**Table of mean nearest-neighbour distance and minimum direct gap for crystals of space group Pmn2_1**

This table gives mean nearest-neighbour distance and minimum direct gap for 6 crystals of space group Pmn2_1. Calculations done in CP2K 2026.2 at the optB88-vdW level. Mean atomic mass was taken from the chemical formula. No calculation involved.

```
crystal  mean atomic mass (u)  mean nearest-neighbour distance (Å)  minimum direct gap (eV)
GeSnTe2                   112                               2.9111                     0.52
Sn2AsF                     83                               2.5416                     0.94
Sn2PF                      72                               2.4867                     1.10
SnO                        67                               2.1712                     2.35
SiCN2                      17                               1.5506                     2.42
HfNF                       70                               2.0872                     2.80
```

Trend: larger minimum direct gap, smaller mean nearest-neighbour distance. It holds for most rows, not all. One case that does not fit: HfNF against SiCN2. The minimum direct gap of HfNF is larger (2.80 eV against 2.42 eV). Its mean nearest-neighbour distance is larger (2.0872 Å against 1.5506 Å). Mean nearest-neighbour distance runs from 1.5506 Å for SiCN2 up to 2.9111 Å for GeSnTe2.